Crystals that contain germanium compared by reflectance at 589 nm and onset of strong absorption

The following 16 crystals that contain germanium were calculated with r2SCAN, using VASP. For each crystal the table shows the reflectance at 589 nm and onset of strong absorption. Calculations of this kind do not tell us whether all of these crystals can actually be made, and some of them exist only on paper.

```
crystal               structure  reflectance at 589 nm (%)  onset of absorption above 10 per μm (eV)
GeSiO3         cubic perovskite                       20.4                                      3.79
Ge3Te2Se                 I4/mmm                       74.9                                      0.60
Ca2GeO4                  I4/mmm                       10.3                                      5.36
Mg3BeGe4P8                   C2                       32.2                                      2.42
GeSnO4                      I-4                        6.9                                      4.14
GePbP2                    I-42d                       53.7                                      1.32
SiGe6O8                   F-43m                       14.3                                      3.69
MgGe2SeS2                I4/mmm                       49.9                                      1.12
ZnCu2GeS4                   I-4                       29.8                                      1.83
CdCu2GeSe4                I-42m                       25.3                                      1.31
ZrGeO3         cubic perovskite                       28.3                                      2.75
Cu2HgGeS4                 I-42m                       28.8                                      1.67
Mo3SiGe5                     C2                       53.6                                      0.93
ZnCu2GeSe4                I-42m                       24.3                                      1.25
Zn2Cu4SiGeSe8              Amm2                       26.8                                      1.63
CdGeP2                    I-42d                       40.2                                      2.11
```

The onset of strong absorption and the reflectance at 589 nm tend to move in opposite directions here: a higher onset of strong absorption usually comes with a lower reflectance at 589 nm. The trend does not hold for Mg3BeGe4P8 and ZnCu2GeSe4. The onset of strong absorption is 2.42 eV for Mg3BeGe4P8 and 1.25 eV for ZnCu2GeSe4, while the reflectance at 589 nm is 32.2 % and 24.3 % respectively, so the reflectance at 589 nm of Mg3BeGe4P8 is higher. The same kind of deviation appears when CdGeP2 is compared with CdCu2GeSe4. The onset of strong absorption is higher for CdGeP2 than for CdCu2GeSe4, at 2.11 eV and 1.31 eV respectively, whereas the reflectance at 589 nm is higher for CdGeP2 than for CdCu2GeSe4, at 40.2 % against 25.3 %. Averaged over the 5 crystals that contain oxygen, the reflectance at 589 nm is 16.0 %. For the remaining crystals the mean is 40.0 %.